# Computed values of Fermi velocity and density of states near the Fermi level for crystals that contain gold

The table lists the Fermi velocity and density of states near the Fermi level of 7 crystals that contain gold, calculated with PBEsol+D3(BJ) in GPAW. Unlike the other columns, the mean atomic mass is taken from the formula, not from the calculations.

| crystal | structure | mean Fermi velocity (×10⁵ m/s) | DOS within 0.2 eV of the Fermi level (states/eV per atom) | mean atomic mass (u) |
|---|---|---|---|---|
| InAuSb2 | P-4m2 | 7.2 | 0.469 | 139 |
| Ag2AuSb | P-3m1 | 10.1 | 0.319 | 134 |
| InAg2Au | P-3m1 | 10.2 | 0.290 | 132 |
| Ag2AuSn | P-3m1 | 11.5 | 0.286 | 133 |
| Li2GaAu | F-43m | 10.7 | 0.282 | 70 |
| CdAg2Au | P-3m1 | 11.5 | 0.270 | 131 |
| InCu2Au | F-43m | 13.0 | 0.257 | 110 |

No crystal here exceeds InCu2Au in Fermi velocity, and none falls below InAuSb2. As a tendency, the Fermi velocity is lower in those crystals whose density of states near the Fermi level is higher. Ag2AuSn and Li2GaAu depart from this pattern. The density of states near the Fermi level is higher for Ag2AuSn (0.286 states/eV per atom) than for Li2GaAu (0.282 states/eV per atom), yet the Fermi velocity of Ag2AuSn, at 11.5 ×10⁵ m/s, is higher than the 10.7 ×10⁵ m/s found for Li2GaAu.